The following table gives calculated band gap and electron affinity for 6 films that contain copper. The calculations used PBE and were carried out in VASP. The structures used here were first relaxed with PBEsol. The tabulated values were then calculated on those fixed structures.

```
crystal         crystal structure    film  band gap (eV)  electron affinity (eV)
GaCuSe2(110)                I-42d   3.9 Å          1.878                   3.669
InCu3O2(0001)                R-3m  13.0 Å          0.319                   3.929
CuAgS(100)                   Cmcm   3.9 Å          2.358                   2.962
InCuSeS(11-20)               P3m1   8.0 Å          0.584                   4.486
CuAgSnSe3(010)                 Cm   6.2 Å          0.163                   4.843
Cu2O(111)                   Pn-3m   4.9 Å          0.759                   4.407
```

- The band gap spans a range from 0.163 eV for CuAgSnSe3(010) up to 2.358 eV for CuAgS(100).
- The table shows an inverse tendency between electron affinity and band gap. A larger electron affinity mostly comes with a smaller band gap.
- A counterexample: InCuSeS(11-20) (electron affinity 4.486 eV, band gap 0.584 eV) and InCu3O2(0001) (electron affinity 3.929 eV, band gap 0.319 eV). The electron affinity of InCuSeS(11-20) is larger, yet its band gap is larger.